**A table of surface energy, minimum direct gap and electron affinity for films that contain gallium**

The table below collects the surface energy, minimum direct gap and electron affinity for 15 films that contain gallium, computed with r2SCAN in VASP.

\begin{tabular}{lrrrrr}
\hline
crystal & crystal structure & film & surface energy (J/m²) & minimum direct gap (eV) & electron affinity (eV) \\
\hline
GaIn4P5(11-20) & R3m & 4.1 Å & 0.58 & 2.334 & 3.55 \\
GaInSb2(11-20) & R3m & 6.7 Å & 0.50 & 0.668 & 4.52 \\
GaN(110) & zinc blende & 6.4 Å & 2.01 & 2.094 & 4.00 \\
Ga3Sb2As(010) & Imm2 & 19.0 Å & 0.56 & 0.583 & 4.18 \\
AlGaO3(010) & Cc & 11.2 Å & 1.21 & 3.714 & 3.73 \\
AlGa3As3P(010) & Cm & 9.9 Å & 0.79 & 1.453 & 4.24 \\
GaBN2(11-20) & P3m1 & 8.6 Å & 0.58 & 2.446 & 2.91 \\
GaIn4Sb5(100) & I-4m2 & 9.3 Å & 0.46 & 0.753 & 3.99 \\
AlGaIn3P5(11-20) & R3m & 8.1 Å & 0.74 & 1.954 & 3.92 \\
GaIn4As5(11-20) & R3m & 4.2 Å & 0.46 & 1.978 & 3.51 \\
Ga3InSb2As2(11-20) & P3m1 & 8.6 Å & 0.37 & 1.310 & 3.81 \\
Al2Ga3SbAs3N3(10-10) & P31m & 15.4 Å & -0.69 & 0.533 & 4.15 \\
AlGaSbAs(11-20) & P3m1 & 4.2 Å & 0.51 & 1.917 & 3.70 \\
GaAlAs2(100) & Pmn2\_1 & 12.2 Å & 0.79 & 1.317 & 4.11 \\
GaIn5N6(10-10) & P31m & 10.4 Å & 1.56 & 0.676 & 4.71 \\
\hline
\end{tabular}

Nothing in the table has a minimum direct gap above that of AlGaO3(010), 3.714 eV, or below that of Al2Ga3SbAs3N3(10-10), 0.533 eV. On the whole, minimum direct gap and electron affinity pull in opposite directions, in the sense that crystals whose minimum direct gap is larger mostly have a smaller electron affinity. Take GaN(110) and Ga3InSb2As2(11-20), though. The minimum direct gap of GaN(110) is larger, 2.094 eV to 1.310 eV, but its electron affinity, at 4.00 eV, is larger than the 3.81 eV of Ga3InSb2As2(11-20). Averaging the minimum direct gap over the 6 crystals that contain antimony gives 0.961 eV. Over the others it gives 1.996 eV.